Calculated density and volume per atom for crystals of space group R3m that contain lead

The table below gives the density and volume per atom of 18 crystals of space group R3m that contain lead, calculated with MACE-MPA-0 in MACE. The mean atomic mass is not a calculated result but follows directly from the chemical formula.

\begin{tabular}{lrrr}
\hline
crystal & density (g/cm³) & volume per atom (Å³) & mean atomic mass (u) \\
\hline
SnPbTeS & 6.6 & 30.6 & 121.39 \\
ZnPbTeSe & 5.8 & 34.5 & 119.79 \\
CdPbTeS & 7.1 & 27.9 & 119.82 \\
Hg2Pb2SeS3 & 6.3 & 32.7 & 123.84 \\
SnPb4TeSe4 & 7.5 & 30.7 & 139.10 \\
HgPbTeS & 6.5 & 36.1 & 141.86 \\
Pb5Te4S & 5.9 & 44.2 & 157.85 \\
ZnPbSeS & 5.4 & 29.3 & 95.90 \\
Zn3PbS4 & 4.8 & 23.2 & 66.45 \\
GePb2C & 8.3 & 25.1 & 124.76 \\
GeSnPb6C6 & 8.9 & 20.1 & 107.61 \\
RuPbO3 & 9.1 & 13.0 & 71.25 \\
Mg3PbS4 & 3.3 & 26.0 & 51.04 \\
HfPbO3 & 9.8 & 14.7 & 86.74 \\
MgHgPb3Te5 & 7.6 & 32.3 & 148.45 \\
Si3Pb & 4.8 & 25.1 & 72.86 \\
Hg6PbSe7 & 7.2 & 32.4 & 140.25 \\
PbZrO3 & 7.5 & 15.3 & 69.28 \\
\hline
\end{tabular}

On balance, a larger volume per atom goes with a higher mean atomic mass in this set. One departure from the trend involves Mg3PbS4 and HfPbO3. The volume per atom is 26.0 Å³ for Mg3PbS4 and 14.7 Å³ for HfPbO3, whereas the mean atomic mass is 51.04 u and 86.74 u respectively, so the mean atomic mass of Mg3PbS4 is lower despite its larger volume per atom.

The comparison of ZnPbTeSe with SnPb4TeSe4 gives a further counter-example. The volume per atom of ZnPbTeSe is larger (34.5 Å³ versus 30.7 Å³), yet its mean atomic mass is lower, at 119.79 u as opposed to 139.10 u. Of the crystals listed, Pb5Te4S has the largest volume per atom, at 44.2 Å³, and RuPbO3 the smallest volume per atom, at 13.0 Å³.